For 19 aluminium vacancies, the defect formation energy and outward shift of the neighbours were calculated with MACE-MPA-0 using MACE 0.3.16. The results are given in the table.

```
crystal     crystal structure                                                                               defect  defect formation energy (eV)  mean outward shift of neighbours (Å)
Al4Cu3                   C2/m                                 Al vacancy (next to 7 Al and 5 Cu), cell of 34 atoms                         0.326                                −0.039
ZnAl6Pd                  Pmmm                                           Al vacancy (site 1 of 3), cell of 31 atoms                         0.589                                −0.033
NbAl10W                  P312                                           Al vacancy (site 4 of 5), cell of 35 atoms                         1.519                                −0.037
AlSb                 wurtzite              Al vacancy, −0.75% biaxial strain in the (0001) plane, cell of 35 atoms                         1.549                                −0.270
Al2Ru                  I4/mmm                                                         Al vacancy, cell of 26 atoms                         2.006                                −0.026
AlInAs2                  Ima2                                           Al vacancy (site 2 of 2), cell of 31 atoms                         2.583                                −0.218
Al2AsP                    R3m                                  Al vacancy (next to 1 As and 3 P), cell of 51 atoms                         3.591                                −0.136
Al3As2P                    Cc                                           Al vacancy (site 2 of 3), cell of 35 atoms                         3.620                                −0.237
Al6As5P                  P3m1                                           Al vacancy (site 1 of 6), cell of 35 atoms                         3.631                                −0.272
Al4AsP3                  Amm2  Al vacancy (next to 4 P), −1.2% biaxial strain in the (001) plane, cell of 31 atoms                         3.761                                −0.129
Al3InP4                 I-42m                                           Al vacancy (site 2 of 2), cell of 31 atoms                         3.988                                −0.127
AlBN2                   P-4m2                                                         Al vacancy, cell of 31 atoms                         4.733                                 0.092
AlN               zinc blende                                                         Al vacancy, cell of 53 atoms                         8.095                                 0.187
GaAlN2                   P3m1                                           Al vacancy (site 3 of 3), cell of 47 atoms                         8.506                                 0.216
MgAl4CuO8               F-43m                                                         Al vacancy, cell of 27 atoms                        10.661                                 0.202
Al3InO6                    R3                                           Al vacancy (site 1 of 3), cell of 39 atoms                        10.916                                 0.191
ScAl3O6                    R3                                           Al vacancy (site 3 of 3), cell of 39 atoms                        10.978                                 0.107
YAlO3                    Pnma                                                         Al vacancy, cell of 39 atoms                        11.639                                 0.146
Al2Ga2SnO8               C2/m                                                         Al vacancy, cell of 38 atoms                        12.439                                 0.227
```

For most pairs of crystals in the table, the one with the larger outward shift of the neighbours also has the higher defect formation energy. Compared with the Al vacancy in Al6As5P, the Al vacancy in Al4Cu3 has a larger outward shift of the neighbours (−0.039 Å against −0.272 Å) and nevertheless a lower defect formation energy (0.326 eV against 3.631 eV). Likewise, the outward shift of the neighbours of the Al vacancy in ZnAl6Pd (−0.033 Å) is larger than that of the Al vacancy in Al3As2P (−0.237 Å), while the defect formation energy of the Al vacancy in ZnAl6Pd (0.589 eV) is lower than that of the Al vacancy in Al3As2P (3.620 eV). The mean outward shift of the neighbours is −0.198 Å over the 5 entries that contain arsenic and 0.060 Å over all other entries. The defects are treated as neutral. Defect energies are given with respect to exchange of atoms with the pure elements.